### Calculated density and mean nearest-neighbour distance for crystals of three elements

Below are calculated values of the density and mean nearest-neighbour distance for 13 crystals of three elements. The method throughout was PET-OMat-S, run in UPET. The mean atomic mass given in the table is simply taken from the formula of each crystal.

```
crystal    structure  density (g/cm³)  mean nearest-neighbour distance (Å)  mean atomic mass (u)
NaLi3Cl4       Pm-3m              2.0                                2.659                  23.2
NaAlGe        P4/nmm              3.1                                2.807                  40.9
Sc2SeC           R3m              3.5                                2.255                  45.2
Li2MgSn      Heusler              3.5                                2.884                  39.2
ScTiB4          Immm              4.1                                2.001                  22.7
B2SbP            R3m              4.8                                2.040                  43.6
Cd2HgS3         P3m1              5.5                                2.575                  86.9
GeSnN2          Ima2              6.3                                1.973                  54.8
Ag2SeS          R-3m              6.9                                2.676                  81.7
TiMoN          I-4m2              7.1                                2.036                  52.6
Mn4SiGe3          R3              7.3                                2.397                  58.2
VTlC2            R3m              7.8                                1.981                  69.8
Co3Cu3Pt2       P4mm             12.5                                2.549                  94.7
```

Density runs from 2.0 g/cm³ for NaLi3Cl4 up to 12.5 g/cm³ for Co3Cu3Pt2. Where the mean atomic mass is higher, the density is mostly higher as well, though not in every case. It does not hold for NaAlGe against ScTiB4: mean atomic mass 40.9 u against 22.7 u, but density 3.1 g/cm³ against 4.1 g/cm³, so the density of NaAlGe is lower. Although the atoms of NaAlGe are heavier than those of ScTiB4, NaAlGe comes out less dense. The reason is volume per atom: 21.8 Å³ against 9.3 Å³.